### A table of shear modulus, volume per atom and bulk modulus for crystals of three elements

The table we put together listed the shear modulus, volume per atom and bulk modulus of 9 crystals of three elements, all calculated with PET-MAD-S 1.6 in UPET.

```
crystal          shear modulus (GPa)  volume per atom (Å³)  bulk modulus (GPa)
Ru3WN4 (P-3m1)                 63.85                10.217              208.55
Ga2InN3 (P-3m1)               117.67                10.447              223.55
Ru4SiSn3 (R3)                  65.18                16.275              147.19
Hf4CuAg (C2/m)                 51.01                19.455              110.61
W2S3O3 (C2/m)                  37.08                20.773               53.16
In2CS (P3m1)                   31.56                20.907               71.49
ZnPbSe2 (R-3m)                 20.93                23.667               62.36
Si4GeSn3 (R3m)                 31.01                25.589               60.31
Cu3I2Br (Cc)                   13.57                25.623               47.61
```

On the whole, volume per atom and shear modulus pulled in opposite directions here. Where the volume per atom was larger, the shear modulus was mostly lower. One exception was Ga2InN3 against Ru3WN4. Ga2InN3 had the larger volume per atom (10.447 Å³ against 10.217 Å³), yet its shear modulus was higher, 117.67 GPa against 63.85 GPa. For volume per atom, the range ran from 10.217 Å³ for Ru3WN4 up to 25.623 Å³ for Cu3I2Br.